**C-axis Drude plasma energy, elastic constant C11 and bulk modulus of crystals that contain niobium, a worked exercise**

For this exercise we take 19 crystals that contain niobium and tabulate their c-axis Drude plasma energy, elastic constant C11 and bulk modulus. Every value was calculated with PBEsol, using VASP.

```
crystal   structure  c-axis Drude plasma energy (eV)  C11 (GPa)  bulk modulus (GPa)
NbMo2CN2       P3m1                             3.26     629.74               358.0
Nb2WCN2        P3m1                             1.21     626.79               354.2
TaNbC2         R-3m                             6.90     620.80               332.3
NbN         WC type                             1.42     603.99               338.7
Ta2NbN3         P-6                             3.27     541.24               318.7
TiNb2CN2      P-6m2                             3.76     535.11               297.7
NbW2Mo         P4mm                             7.47     476.31               275.8
TiNbC2        P-3m1                             4.08     471.60               264.6
TaNbN        P4/nmm                             2.93     465.56               275.6
ZrNbC2        P-3m1                             5.02     447.51               246.6
NbMo      CsCl type                             8.52     407.90               234.4
Nb2W3          R-3m                             6.85     402.68               263.9
NbAlRh2      P4/mmm                             6.58     401.78               231.6
Zr2Nb2CN       P4mm                             2.41     336.06               195.6
NbAlC2         P3m1                             2.61     292.45               190.8
TaNbGe         P3m1                             4.81     211.23               169.1
HfNbSi2      P4/mmm                             4.73     211.12               142.4
HfNbSi         P3m1                             3.59     191.48               136.5
NbGa2        P6/mmm                             5.67     167.86               143.7
```

The highest c-axis Drude plasma energy in the table belongs to NbMo, at 8.52 eV, and the lowest to Nb2WCN2, at 1.21 eV. In this table there is no clear relation between the c-axis Drude plasma energy and the bulk modulus.

These calculations say nothing about whether each crystal can be made, and a number of them exist only on paper.